## Results for films that contain chromium: density of states near the Fermi level, work function and net spin moment per atom

We calculated the density of states near the Fermi level, work function and net spin moment per atom of 11 films that contain chromium with LDA, running VASP 6.6.1, and the values are set out in the table below. The calculations started from structures that had already been relaxed with PBEsol.

```json
[
  {"crystal": "TiCrN2(110)", "crystal structure": "P4/mmm", "film": "8.3 Å", "DOS within 0.2 eV of the Fermi level (states/eV per atom)": 0.721, "work function (eV)": 3.712, "net moment per atom (μB)": 0.573},
  {"crystal": "CrSn2(0001)", "crystal structure": "P6_422", "film": "9.9 Å", "DOS within 0.2 eV of the Fermi level (states/eV per atom)": 0.871, "work function (eV)": 4.373, "net moment per atom (μB)": 0.830},
  {"crystal": "Ta6Cr4C5(11-20)", "crystal structure": "–", "film": "8 Å, Cr at the surface", "DOS within 0.2 eV of the Fermi level (states/eV per atom)": 0.751, "work function (eV)": 4.468, "net moment per atom (μB)": 0.305},
  {"crystal": "ZnCrTe2(11-20)", "crystal structure": "R-3m", "film": "5.9 Å", "DOS within 0.2 eV of the Fermi level (states/eV per atom)": 0.550, "work function (eV)": 4.619, "net moment per atom (μB)": 0.919},
  {"crystal": "Cr2SbTe(11-20)", "crystal structure": "P-6m2", "film": "6.0 Å", "DOS within 0.2 eV of the Fermi level (states/eV per atom)": 0.626, "work function (eV)": 4.645, "net moment per atom (μB)": 1.579},
  {"crystal": "CrPtTe2(11-20)", "crystal structure": "P-3m1", "film": "4.2 Å", "DOS within 0.2 eV of the Fermi level (states/eV per atom)": 0.530, "work function (eV)": 4.645, "net moment per atom (μB)": 0.568},
  {"crystal": "Ti2Cr2Sb3P(10-10)", "crystal structure": "–", "film": "14 Å, P at the surface", "DOS within 0.2 eV of the Fermi level (states/eV per atom)": 0.695, "work function (eV)": 4.773, "net moment per atom (μB)": 0.549},
  {"crystal": "Ti2Cr2BiSb3(10-10)", "crystal structure": "–", "film": "14 Å, Bi at the surface", "DOS within 0.2 eV of the Fermi level (states/eV per atom)": 0.628, "work function (eV)": 4.788, "net moment per atom (μB)": 0.605},
  {"crystal": "Ti2Cr2Sb3As(10-10)", "crystal structure": "–", "film": "14 Å, As at the surface", "DOS within 0.2 eV of the Fermi level (states/eV per atom)": 0.661, "work function (eV)": 4.842, "net moment per atom (μB)": 0.582},
  {"crystal": "TiCrSb2(10-10)", "crystal structure": "P-3m1", "film": "14.0 Å", "DOS within 0.2 eV of the Fermi level (states/eV per atom)": 0.641, "work function (eV)": 4.922, "net moment per atom (μB)": 0.597},
  {"crystal": "CrCo2Si(110)", "crystal structure": "Heusler", "film": "7.9 Å", "DOS within 0.2 eV of the Fermi level (states/eV per atom)": 1.166, "work function (eV)": 5.043, "net moment per atom (μB)": 0.621}
]
```

No clear relation between the density of states near the Fermi level and the net spin moment per atom appeared in this table. For the 3 crystals that contain tellurium, the mean density of states near the Fermi level was 0.569 states/eV per atom. For the rest of the table it was 0.767 states/eV per atom.